Given below: Poisson's ratio, formation energy and shear modulus of 16 crystals of space group Immm. All values were calculated with PET-MAD-S 1.6, using UPET 0.3.1.

```
crystal,Poisson's ratio,formation energy (eV/atom),shear modulus (GPa)
Na9SbP2,0.24,-0.4582,15.82
Ba3Al2Pb2,0.23,-0.5961,19.91
Pb3Se2S,0.30,-0.6877,23.67
Ba2SrS3,0.24,-2.4760,29.64
Cd2HgF6,0.37,-2.2210,30.99
Cd5Se4S,0.30,-0.6736,31.56
VMo3,0.29,-0.1128,92.25
TiRu3,0.32,-0.1921,98.00
Y2InN3,0.26,-1.3268,98.12
VPt2,0.30,-0.5888,100.30
Sc2InN3,0.23,-1.4506,127.44
ZrTi2N3,0.25,-1.9334,142.95
Al2InN3,0.25,-0.8062,144.24
NbV2C3,0.26,-0.5860,144.44
ZrTi4N5,0.25,-1.9481,147.76
MgTiB4,0.12,-0.6206,151.67
```

Range of the formation energy: from −2.4760 eV/atom for Ba2SrS3 to −0.1128 eV/atom for VMo3. In this table, Poisson's ratio and formation energy show no clear relation.